These are calculated values, not measured ones: minimum direct gap and formation energy for 12 crystals that contain tin, computed with r2SCAN using GPAW. Unlike the other columns, the mean atomic mass comes from the formula, not from the calculations.

```
crystal     structure  minimum direct gap (eV)  formation energy (eV/atom)  mean atomic mass (u)
ZnSn2O3          Cmm2                     1.77                       -1.29                 58.47
BeHgSn2As4        I-4                     0.15                       -0.14                 93.34
Tl2SnBr6        Fm-3m                     1.54                       -1.02                111.88
SnO2               Cc                     2.98                       -1.42                 50.24
SnO2           P3_221                     2.40                       -1.47                 50.24
HfSn2Pb3O9       Cmmm                     3.15                       -1.95                 78.77
RbSn2P3O12        R-3                     4.58                       -2.24                 33.77
Ba2TiSnO6        Pmm2                     3.17                       -2.91                 53.72
TiPt2SnS8        C2/m                     0.96                       -0.70                 67.77
HfSnO4        P-42_1m                     3.38                       -2.79                 60.20
Si5Ge5Sn2          Cm                     0.31                        0.09                 61.75
Si5Ge3Sn2          Cm                     0.56                        0.07                 59.57
```

Ba2TiSnO6 sits at the low end with a formation energy of -2.91 eV/atom, and Si5Ge5Sn2 at the high end with 0.09 eV/atom. There is a tendency for the formation energy to be lower where the minimum direct gap is larger.

An exception to this is RbSn2P3O12 compared with Ba2TiSnO6. Its minimum direct gap is larger (4.58 eV against 3.17 eV), and still its formation energy (-2.24 eV/atom) is higher than that of Ba2TiSnO6 (-2.91 eV/atom). Of these crystals, 7 contain oxygen. Their mean formation energy is -2.01 eV/atom, while the others have a mean of -0.34 eV/atom.